### Elastic constant C44, elastic constant C11 and formation energy of crystals that contain ruthenium

Here you find calculated elastic constant C44, elastic constant C11 and formation energy for 12 crystals that contain ruthenium. The method is MACE-MPA-0, and the program is MACE.

```
crystal            C44 (GPa)  C11 (GPa)  formation energy (eV/atom)
CoRuSn4 (P4/mmm)        29.3      128.9                     -0.0950
Hf2NiRu (P4/mmm)        46.0      247.9                     -0.6003
MnNiRuGe (F-43m)        81.3      224.0                     -0.1879
Al5CuRu4 (P-6m2)        85.3      237.7                     -0.4100
AlCu2Ru (Heusler)      108.8      172.7                     -0.0223
AlRu3 (Fm-3m)          119.5      259.3                     -0.0444
AlCoCuRu (P4mm)        124.5      229.5                     -0.0927
Fe2CoRu (P4/mmm)       132.9      255.6                      0.0780
NiPtRu6 (P-6m2)        135.1      567.1                      0.0681
Ni3Ru4 (I4/mmm)        153.9      416.5                      0.1182
PtRu5 (P-3m1)          157.0      603.2                      0.0879
FeRu (CsCl type)       172.7      259.9                      0.1520
```

The formation energy spans from -0.6003 eV/atom for Hf2NiRu to 0.1520 eV/atom for FeRu. As a rule, a higher formation energy comes with a higher elastic constant C44. There may be exceptions. The trend is not strict. For CoRuSn4 the formation energy is -0.0950 eV/atom, for Al5CuRu4 it is -0.4100 eV/atom. So CoRuSn4 has the higher formation energy. But the elastic constant C44 of CoRuSn4 (29.3 GPa) is lower than that of Al5CuRu4 (85.3 GPa). Likewise, AlCu2Ru does not follow the trend when set against AlCoCuRu. Its formation energy is higher (-0.0223 eV/atom versus -0.0927 eV/atom). But its elastic constant C44 is lower (108.8 GPa versus 124.5 GPa).